Calculated band gaps for crystals of space group P-3m1

The following table gives the band gaps for 16 crystals of space group P-3m1. The values are results of HSE06 calculations run in VASP 6.6.1. The underlying structures are those obtained from an earlier relaxation with r2SCAN+D3(BJ). Mean atomic masses are also listed. They follow from the formula of each crystal rather than from the calculations.

| crystal | band gap (eV) | mean atomic mass (u) |
|---|---|---|
| CuI | 2.937 | 95.2 |
| AlGa2N3 | 2.833 | 34.7 |
| Hf2SeS3 | 1.520 | 88.7 |
| In2SeS | 1.458 | 85.2 |
| AlB2N3 | 1.390 | 15.1 |
| SnSeS | 1.298 | 76.6 |
| ZnHgSe2 | 1.252 | 106.0 |
| ZrSnSe4 | 1.017 | 87.6 |
| HfSeS | 1.002 | 96.5 |
| ZrTiS4 | 0.997 | 44.6 |
| In2CdSnO6 | 0.717 | 55.7 |
| Ga2CdSnO6 | 0.662 | 46.7 |
| Hf3SnS8 | 0.630 | 75.9 |
| Bi2Sb4Te9 | 0.474 | 136.9 |
| TiSeS | 0.000 | 53.0 |
| AlP2N3 | 0.000 | 21.8 |

Although the band gap of HfSeS (1.002 eV) is close to that of ZrTiS4 (0.997 eV), the two differ clearly in mean atomic mass, with 96.5 u against 44.6 u. For the crystals considered here, the band gap and the mean atomic mass vary largely independently of each other.